## Crystals of space group I4/mmm: calculated density and density of states near the Fermi level

We calculated the density and density of states near the Fermi level of 17 crystals of space group I4/mmm with PBEsol in the unnamed plane-wave code, and the table collects the results.

| crystal | density (g/cm³) | DOS within 0.2 eV of the Fermi level (states/eV per atom) |
|---|---|---|
| NbAl2 | 5.04 | 0.73 |
| Ti4CN2 | 5.10 | 0.59 |
| CaFe2As2 | 6.36 | 0.49 |
| BaAg2Ge2 | 7.48 | 0.36 |
| DyFe2Si2 | 7.65 | 1.61 |
| TaV6 | 8.45 | 1.63 |
| AlCu8 | 8.51 | 0.33 |
| AlCd2Cu5 | 8.65 | 0.24 |
| HoFe2Sn2 | 8.68 | 1.68 |
| LaPd2Ge2 | 8.71 | 0.56 |
| InNi2Cu | 9.63 | 0.37 |
| Ni3Sn | 9.84 | 0.64 |
| Tl2BC2 | 9.86 | 0.28 |
| NiPdSn | 9.97 | 0.69 |
| ThGa2Ru2 | 10.69 | 0.44 |
| ThOs2Ge2 | 13.96 | 0.56 |
| Pa | 16.38 | 2.43 |

In this table, the density of states near the Fermi level and the density show no clear relation. The density ranges from 5.04 g/cm³ for NbAl2 to 16.38 g/cm³ for Pa.